### Calculated minimum direct gaps for a set of crystals of two elements

Here we give the minimum direct gaps for 11 crystals of two elements. These are calculated values, obtained with optB88-vdW in VASP. The crystal structures used here had been relaxed beforehand with PBE. Mean atomic masses were not computed in this study but derived from the formulas.

| crystal | structure | minimum direct gap (eV) | mean atomic mass (u) |
|---|---|---|---|
| SiO2 | Pna2_1 | 5.510 | 20.0 |
| SiC | R3m | 3.409 | 20.0 |
| Al2O3 | C2/m | 4.783 | 20.4 |
| TiO2 | I4_1/amd | 2.397 | 26.6 |
| TiO2 | fluorite | 1.727 | 26.6 |
| GeO2 | P3_121 | 3.100 | 34.9 |
| ZrO2 | I4_1/amd | 4.129 | 41.1 |
| SiGe | Cm | 0.920 | 50.4 |
| In2O3 | Pbcn | 0.792 | 55.5 |
| SnC | zinc blende | 0.600 | 65.4 |
| WS3 | P-42_1m | 1.118 | 70.0 |

Sorting the table by minimum direct gap shows the mean atomic mass mostly decreasing as the minimum direct gap increases. The rule does not hold for every pair. Although ZrO2 has the larger minimum direct gap (4.129 eV, compared with 2.397 eV for TiO2 (I4_1/amd)), its mean atomic mass of 41.1 u is higher than the 26.6 u of TiO2 (I4_1/amd).